### Degree of spin polarisation near the Fermi level and mean nearest-neighbour distance in crystals that contain ruthenium

For 12 crystals that contain ruthenium I computed the degree of spin polarisation near the Fermi level and mean nearest-neighbour distance using r2SCAN as implemented in VASP 6.6.1. The values are collected below.

```json
[
  {"crystal": "V2IrRuO6 (R3)", "degree of spin polarisation (%)": 100.0, "mean nearest-neighbour distance (Å)": 1.977},
  {"crystal": "FeRuBi2O6 (R3)", "degree of spin polarisation (%)": 100.0, "mean nearest-neighbour distance (Å)": 2.079},
  {"crystal": "LiLaRu2O6 (Imm2)", "degree of spin polarisation (%)": 99.8, "mean nearest-neighbour distance (Å)": 2.032},
  {"crystal": "LaRu2BiO6 (R32)", "degree of spin polarisation (%)": 99.5, "mean nearest-neighbour distance (Å)": 2.104},
  {"crystal": "Ca2ZrRuO6 (P4/mmm)", "degree of spin polarisation (%)": 89.7, "mean nearest-neighbour distance (Å)": 2.137},
  {"crystal": "ZrRuPb2O6 (P4/mmm)", "degree of spin polarisation (%)": 87.4, "mean nearest-neighbour distance (Å)": 2.169},
  {"crystal": "KLaRu2O6 (P4/mmm)", "degree of spin polarisation (%)": 80.0, "mean nearest-neighbour distance (Å)": 2.117},
  {"crystal": "Ba2TaRuO6 (P4/mmm)", "degree of spin polarisation (%)": 79.7, "mean nearest-neighbour distance (Å)": 2.156},
  {"crystal": "AlCoRu (half-Heusler)", "degree of spin polarisation (%)": 47.0, "mean nearest-neighbour distance (Å)": 2.475},
  {"crystal": "CoRuMo2 (P3m1)", "degree of spin polarisation (%)": 12.9, "mean nearest-neighbour distance (Å)": 2.615},
  {"crystal": "GdRu2Pb2 (I4/mmm)", "degree of spin polarisation (%)": 3.5, "mean nearest-neighbour distance (Å)": 2.800},
  {"crystal": "CoRu3 (Pmm2)", "degree of spin polarisation (%)": 1.4, "mean nearest-neighbour distance (Å)": 2.586}
]
```

For the 8 entries that contain oxygen, the mean degree of spin polarisation near the Fermi level comes to 92.0 %, compared with 16.2 % for all others. I see the mean nearest-neighbour distance and the degree of spin polarisation near the Fermi level moving in opposite directions in most cases: a crystal with a larger mean nearest-neighbour distance usually has a lower degree of spin polarisation near the Fermi level. Compare FeRuBi2O6 with LiLaRu2O6: the first has the larger mean nearest-neighbour distance (2.079 Å against 2.032 Å) and still the higher degree of spin polarisation near the Fermi level (100.0 % against 99.8 %).